**Calculated band gap, density and volume per atom of crystals of space group Cm that contain oxygen**

We calculated the band gap, density and volume per atom of 16 crystals of space group Cm that contain oxygen. The calculations used LDA and were run in SIESTA 5.4.2. Unlike the other columns, the mean atomic mass was not calculated. It is taken from the formula.

| crystal | band gap (eV) | mean atomic mass (u) | density (g/cm³) | volume per atom (Å³) |
|---|---|---|---|---|
| TaWO3 | 0.00 | 82.6 | 12.77 | 10.7 |
| TaNbO3 | 0.00 | 64.4 | 9.69 | 11.0 |
| Ta3NbN4O4 | 1.93 | 63.0 | 7.96 | 13.1 |
| Ir2WMoO10 | 0.00 | 58.9 | 7.71 | 12.7 |
| TaNbO4 | 0.00 | 56.3 | 7.99 | 11.7 |
| Mg2SnSe2O2 | 0.00 | 51.0 | 4.16 | 20.4 |
| Mg2GeSe2O2 | 0.26 | 44.5 | 3.81 | 19.4 |
| Mg3HgO4 | 0.66 | 42.2 | 5.45 | 12.9 |
| NbMoO4 | 0.00 | 42.1 | 6.22 | 11.3 |
| ScTaNbAlO8 | 3.24 | 39.5 | 5.28 | 12.4 |
| KZrTiSnO6 | 0.00 | 39.3 | 3.42 | 19.1 |
| TaNbAl2O8 | 3.55 | 38.0 | 5.48 | 11.5 |
| ScGa3O6 | 2.80 | 35.0 | 5.64 | 10.3 |
| Mg3CdO4 | 1.38 | 31.2 | 4.31 | 12.0 |
| Mg3ZnO4 | 2.26 | 25.3 | 3.85 | 10.9 |
| Mg2SiGeO6 | 3.32 | 24.5 | 4.29 | 9.5 |

The series Mg3ZnO4 2.26 eV, Mg3CdO4 1.38 eV, Mg3HgO4 0.66 eV replaces one element by the next one down its group. The band gap decreases at every step. In general, a higher mean atomic mass goes with a smaller band gap. An exception to the trend: Ta3NbN4O4 has a higher mean atomic mass than KZrTiSnO6 (63.0 u against 39.3 u), but a larger band gap (1.93 eV against 0.00 eV). ScTaNbAlO8 and Mg3CdO4 form one more exception. The mean atomic mass is higher for ScTaNbAlO8 (39.5 u) than for Mg3CdO4 (31.2 u). The band gap, however, is larger for ScTaNbAlO8. It is 3.24 eV, compared with 1.38 eV for Mg3CdO4. ScTaNbAlO8 and KZrTiSnO6 have nearly the same mean atomic mass, 39.5 u and 39.3 u. Their band gaps differ clearly, with 3.24 eV against 0.00 eV.